# Table of effective hole mass and mean nearest-neighbour distance for crystals of three elements

The table lists the effective hole mass and mean nearest-neighbour distance of 8 crystals of three elements, calculated with PBEsol+U in Quantum ESPRESSO 7.5. The mean atomic mass requires no calculation beyond the formula.

| crystal | mean atomic mass (u) | hole mass (mₑ) | mean nearest-neighbour distance (Å) |
|---|---|---|---|
| HfSiO4 (Cmmm) | 45.10 | 1.649 | 1.848 |
| SiGeO4 (Cmmm) | 27.45 | 1.263 | 1.809 |
| TiSiO4 (Cmmm) | 23.32 | 1.672 | 1.821 |
| LiCrO2 (R-3m) | 22.73 | 2.855 | 2.039 |
| FeRuSe4 (P2/m) | 78.80 | 0.458 | 2.400 |
| SnSiO4 (Cmmm) | 35.13 | 1.353 | 1.838 |
| ScAuO2 (R-3m) | 68.48 | 0.351 | 2.053 |
| MgTiO3 (R3m) | 24.03 | 1.460 | 1.882 |

Highest value of effective hole mass: LiCrO2, 2.855 mₑ. Lowest value: ScAuO2, 0.351 mₑ. A larger effective hole mass generally goes with a lower mean atomic mass. Compare HfSiO4 with SiGeO4: the effective hole mass is 1.649 mₑ and 1.263 mₑ, so HfSiO4 has the larger effective hole mass. The mean atomic mass of HfSiO4 (45.10 u) is nevertheless higher than that of SiGeO4 (27.45 u).